The table below gives the calculated work function and surface energy of 9 films with (111) faces, obtained with PBEsol in Quantum ESPRESSO.

| crystal | crystal structure | film | work function (eV) | surface energy (J/m²) |
|---|---|---|---|---|
| LiZn(111) | Fd-3m | 3.5 Å | 2.94 | 0.64 |
| PtSn2(111) | fluorite | 3.7 Å | 4.12 | 0.75 |
| Cd3Pd(111) | Cu3Au type | 4.8 Å | 4.31 | 0.75 |
| ScIr3(111) | Cu3Au type | 4.5 Å | 4.41 | 2.29 |
| Al3Rh(111) | Cu3Au type | 8.9 Å | 4.44 | 0.84 |
| Fe3Ge(111) | Cu3Au type | 4.2 Å | 4.83 | 1.88 |
| Cu(111) | fcc | 8.3 Å | 4.95 | 1.64 |
| Ru(111) | fcc | 19.6 Å | 5.08 | 2.84 |
| Au3Pd(111) | Cu3Au type | 9.3 Å | 5.38 | 1.19 |

In most cases a crystal with a larger work function also has a higher surface energy. Not every pair fits. Au3Pd(111) has a work function of 5.38 eV and ScIr3(111) one of 4.41 eV, yet the surface energy of Au3Pd(111) (1.19 J/m²) is lower than that of ScIr3(111) (2.29 J/m²). The work function ranges from 2.94 eV for LiZn(111) to 5.38 eV for Au3Pd(111). The work function hardly separates ScIr3(111) (4.41 eV) from Al3Rh(111) (4.44 eV), yet their surface energies are 2.29 J/m² and 0.84 J/m².